A table of calculated band gaps for crystals of three elements

We calculated the band gaps of 8 crystals of three elements with G0W0@r2SCAN, using VASP, and collected the results in the table below. Prior to these calculations, the structures were relaxed with HSE06. The mean atomic mass was not a result of the calculations but followed from the chemical formula.

<table>
<tr><th>crystal</th><th>mean atomic mass (u)</th><th>band gap (eV)</th></tr>
<tr><td>MgNiO3 (R-3)</td><td>26.20</td><td>2.848</td></tr>
<tr><td>KCdF3 (cubic perovskite)</td><td>41.70</td><td>6.432</td></tr>
<tr><td>Sr3MgO4 (Pm-3m)</td><td>43.90</td><td>4.030</td></tr>
<tr><td>ZrSn3O8 (Immm)</td><td>47.95</td><td>3.818</td></tr>
<tr><td>Sr3CdO4 (Pm-3m)</td><td>54.91</td><td>1.706</td></tr>
<tr><td>MgAs3P (Pc)</td><td>56.01</td><td>0.779</td></tr>
<tr><td>BaSbO3 (R-3)</td><td>61.42</td><td>1.639</td></tr>
<tr><td>Ga4SbP3 (P-43m)</td><td>61.70</td><td>1.162</td></tr>
</table>

The data showed a general tendency for the band gap to be smaller where the mean atomic mass was higher. The comparison of Sr3MgO4 with MgNiO3 ran counter to this: a mean atomic mass of 43.90 u against 26.20 u came with a band gap of 4.030 eV against 2.848 eV, so the band gap of Sr3MgO4 was larger. The largest band gap in the table was found for KCdF3, at 6.432 eV, and the smallest for MgAs3P, at 0.779 eV.